Calculated ionisation energy, band gap and electron affinity for films that contain oxygen

The ionisation energy, band gap and electron affinity of 10 films that contain oxygen follow. They were calculated with CP2K, using PBE. A relaxation with LDA preceded these calculations.

| crystal | crystal structure | film | ionisation energy (eV) | band gap (eV) | electron affinity (eV) |
|---|---|---|---|---|---|
| MgSiO3(10-11) | R-3 | 15.6 Å | 5.5 | 3.511 | 2.0 |
| ZrHfO4(100) | Pmmn | 5.3 Å | 4.6 | 2.495 | 2.1 |
| MgSnO3(0001) | R-3 | 4.6 Å | 5.5 | 3.274 | 2.2 |
| ZrO2(110) | I4_1/amd | 5.6 Å | 6.6 | 4.093 | 2.5 |
| Al2CO(11-20) | P-6m2 | 6.9 Å | 5.3 | 2.704 | 2.6 |
| ZrSiO4(110) | I4_1/amd | 9.3 Å | 7.8 | 4.394 | 3.4 |
| HfTiO4(100) | I-4m2 | 7.7 Å | 6.8 | 3.083 | 3.7 |
| SiO2(001) | P4_12_12 | 8.6 Å | 7.9 | 3.783 | 4.1 |
| Zr2TeSO2(100) | P2_1 | 17.4 Å | 5.2 | 1.059 | 4.2 |
| TiO2(001) | I4_1/amd | 7.1 Å | 6.1 | 1.624 | 4.5 |

The ionisation energy and the band gap tend to rise together. A higher ionisation energy usually comes with a larger band gap. Compare HfTiO4(100) and MgSiO3(10-11). The ionisation energy of HfTiO4(100) is higher: 6.8 eV against 5.5 eV. But its band gap is smaller: 3.083 eV against 3.511 eV.